The table below collects the band gaps for 8 crystals that contain selenium, computed with PBEsol0 in PySCF. For the structures, we used ones already relaxed with PBE+D3(BJ), a separate method from the one used here. One column doesn't come from the calculations at all. The mean atomic mass follows directly from each formula.

```
crystal    structure  band gap (eV)  mean atomic mass (u)
HgPbSe2        P-6m2            0.7                 141.4
In4TeSeS2       P3m1            1.1                  91.2
ZrSe2      CdI2 type            1.2                  83.1
MoTeSe        P6_3mc            1.7                 100.8
W2SeS3          P3m1            2.0                  90.5
SnSeS           P3m1            2.0                  76.6
HfSnSe2S2       P3m1            2.0                  86.5
Al2TeSe          R3m            2.1                  65.1
```

Broadly, crystals with a higher mean atomic mass have a smaller band gap, though not every pair follows this. One exception is W2SeS3 against ZrSe2: W2SeS3 has the higher mean atomic mass (90.5 u against 83.1 u), yet its band gap is larger, 2.0 eV against 1.2 eV. Look at In4TeSeS2 and W2SeS3. Their mean atomic mass is nearly the same (91.2 u, 90.5 u), but the band gap is not: 1.1 eV for In4TeSeS2, 2.0 eV for W2SeS3.